For 10 crystals that contain antimony, the band gaps listed here come from calculations with PBE, carried out in GPAW. The structures themselves were not optimized in this step but had already been relaxed with PBEsol. The mean atomic mass does not come from the calculations at all but simply from the composition in the formula.

\begin{tabular}{lrr}
\hline
crystal & mean atomic mass (u) & band gap (eV) \\
\hline
PbSb2O6 (P-31m) & 60.7 & 1.970 \\
Zr6AlCoSb (P-6) & 83.9 & 0.000 \\
Al2InSbAs2 (I-4m2) & 73.4 & 0.696 \\
Al2GaSb3 (Imm2) & 81.5 & 0.824 \\
In4SbAsP2 (I-42m) & 89.7 & 0.000 \\
In2Ni3Ag3Sb2 (Pmm2) & 97.3 & 0.000 \\
AgSbSO (P3m1) & 69.4 & 0.713 \\
GeBiSbS4 (I-4m2) & 75.9 & 0.000 \\
FeOsSb3As (Pm) & 114.4 & 0.000 \\
Al2GaSb3 (I-4m2) & 81.5 & 0.766 \\
\hline
\end{tabular}

There is a general trend linking the two properties. Crystals whose band gap is larger mostly have a mean atomic mass that is lower. The trend does not always hold. Al2GaSb3 (Imm2) has a larger band gap than Al2InSbAs2 (0.824 eV against 0.696 eV), yet its mean atomic mass is higher: 81.5 u compared with 73.4 u.